We report the change in volume per atom and distance to the site's neighbours of 10 point defects in crystals that contain molybdenum, calculated at the SevenNet-l3i5+D3(BJ) level with SevenNet 0.13.0.

```
crystal,crystal structure,defect,change in volume (%),mean distance to neighbours (Å)
WMoSe4,P-3m1,"In-doped, cell of 36 atoms",2.376,2.70
Mo2Te3Se,P3m1,"Bi-doped, cell of 24 atoms",1.804,2.76
WMo3Se4S4,R3m,"Sb-doped, cell of 24 atoms",1.195,2.71
Mo4Te3Se5,P3m1,"Bi-doped, cell of 36 atoms",0.386,2.82
MoSeS,P3m1,8.33% As,0.149,2.54
Mo2Se3S,P3m1,"W-doped, cell of 24 atoms",-0.031,2.53
WMoTeS3,P3m1,"Fe-doped, cell of 24 atoms",-0.255,2.47
Mo2TeSe3,Pmn2_1,"V-doped, cell of 24 atoms",-0.372,2.57
WMoSe2S2,P-6m2,"As-doped, cell of 24 atoms",-0.374,2.52
WMoTe2S2,P3m1,"P-doped, cell of 24 atoms",-2.098,2.42
```

The largest change in volume per atom in the table belongs to In-doped WMoSe4 (2.376 %), the smallest to P-doped WMoTe2S2 (-2.098 %). Where the distance to the site's neighbours is larger, the change in volume per atom is usually larger too. Compared with In-doped WMoSe4, Bi-doped Mo4Te3Se5 has a larger distance to the site's neighbours (2.82 Å versus 2.70 Å) and yet a smaller change in volume per atom (0.386 % versus 2.376 %). On average, change in volume per atom is -0.236 % for the 6 crystals that contain sulfur and 1.048 % for the rest.